Crystals that contain arsenic: density, volume per atom and Young's modulus

The data set covers 14 crystals that contain arsenic. For each crystal it gives density, volume per atom and Young's modulus, calculated with GFN1-xTB using tblite 0.8.0.

| crystal | density (g/cm³) | volume per atom (Å³) | Young's modulus (GPa) |
|---|---|---|---|
| Al4As2PN (I-4) | 3.374 | 18.62 | 91 |
| Ga8SbAsP6 (Cm) | 4.173 | 23.38 | 87 |
| Al5As2P3 (R3m) | 2.918 | 21.49 | 87 |
| Al2AsP (C2) | 3.092 | 21.46 | 86 |
| Ga2AsP (P3m1) | 4.396 | 23.17 | 85 |
| AlGa2As2P (Cm) | 4.231 | 22.71 | 82 |
| Al3GaAs3P (R3m) | 3.826 | 22.05 | 80 |
| AlGa3InAs3P2 (Cm) | 4.561 | 23.22 | 80 |
| Al5GaAs5P (Pmm2) | 3.854 | 21.91 | 78 |
| Al3Ga2As5 (R3m) | 4.372 | 22.60 | 75 |
| Ga7SbAs6 (I-4m2) | 5.071 | 24.78 | 69 |
| Al2Ga3SbAs4 (R3m) | 4.746 | 23.95 | 63 |
| In7As5P2 (R3m) | 5.330 | 27.60 | 44 |
| In4As3P (Pmm2) | 5.363 | 27.68 | 42 |

The Young's modulus ranges from 42 GPa for In4As3P to 91 GPa for Al4As2PN. The densities mostly run against the Young's moduli. A crystal with a higher Young's modulus usually has a lower density. Compare Ga2AsP with Al5GaAs5P. The Young's modulus of Ga2AsP, 85 GPa, is higher than the 78 GPa of Al5GaAs5P. The density of Ga2AsP, 4.396 g/cm³, is higher than the 3.854 g/cm³ of Al5GaAs5P. This goes against the tendency. The mean Young's modulus is 55 GPa for the 3 crystals that contain indium. For the remaining crystals it is 80 GPa.